Listed below are the volume per atom, lattice parameter c and lattice parameter b of 6 crystals of space group P2/m, as calculated with BLYP using SIESTA.

| crystal | volume per atom (Å³) | c (Å) | b (Å) |
|---|---|---|---|
| SrNb2C2 | 18.47 | 5.90 | 3.35 |
| Ti3Nb2Ru5 | 15.82 | 7.18 | 3.12 |
| Ti3Ta2Ru5 | 15.80 | 7.06 | 3.16 |
| ZrMo3N4 | 11.12 | 5.82 | 2.99 |
| HfMo3N4 | 11.03 | 5.80 | 2.98 |
| TiMo3N4 | 10.45 | 5.69 | 2.92 |

The lattice parameters b and volumes per atom in the table are broadly correlated: crystals with a larger lattice parameter b mostly show a larger volume per atom. An exception to this trend is Ti3Ta2Ru5: its lattice parameter b is larger than that of Ti3Nb2Ru5 (3.16 Å vs 3.12 Å), yet its volume per atom is smaller (15.80 Å³ vs 15.82 Å³). When the crystals are divided according to whether they contain molybdenum, the mean volume per atom is 10.87 Å³ for the 3 that do and 16.70 Å³ for those that do not. Along the series TiMo3N4 10.45 Å³, ZrMo3N4 11.12 Å³, HfMo3N4 11.03 Å³, in which one element is replaced by the one below it in the same group, the volume per atom does not change monotonically.